# Density of states near the Fermi level and work function for a set of films with (10-10) faces

We ran PBEsol calculations in SIESTA for 12 films with (10-10) faces and report their density of states near the Fermi level and work function in the following table. Before these calculations, the structures had been relaxed with r2SCAN.

| crystal | crystal structure | film | DOS within 0.2 eV of the Fermi level (states/eV per atom) | work function (eV) |
|---|---|---|---|---|
| PtAs(10-10) | NiAs type | 6.7 Å | 0.63 | 4.9 |
| PtTe(10-10) | NiAs type | 3.7 Å | 0.36 | 4.7 |
| TaW6(10-10) | R-3 | 6.8 Å | 0.89 | 4.2 |
| Ti3Sn(10-10) | P6_3/mmc | 5.1 Å | 1.98 | 4.1 |
| TaN(10-10) | P-62m | 12.0 Å | 0.35 | 4.1 |
| Nb2Al3Ni(10-10) | P6_3/mmc | 8.9 Å | 0.66 | 3.8 |
| HfAl2(10-10) | P6_3/mmc | 4.5 Å | 0.85 | 3.6 |
| ZrHfSn(10-10) | P-62m | 6.7 Å | 1.45 | 3.5 |
| Mg2Pb(10-10) | CdI2 type | 11.7 Å | 0.36 | 3.3 |
| ZrAlNi(10-10) | P-62m | 17.8 Å | 0.64 | 3.3 |
| YGaPt(10-10) | P-62m | 18.9 Å | 0.68 | 2.9 |
| LaInPt(10-10) | P-62m | 6.6 Å | 0.76 | 2.3 |

- In this table, the density of states near the Fermi level and the work function show no clear relation.
- PtAs(10-10) and ZrAlNi(10-10) have nearly the same density of states near the Fermi level (0.63 states/eV per atom and 0.64 states/eV per atom), but clearly different work function: 4.9 eV against 3.3 eV.
- The largest work function belongs to PtAs(10-10), at 4.9 eV. The smallest belongs to LaInPt(10-10), at 2.3 eV.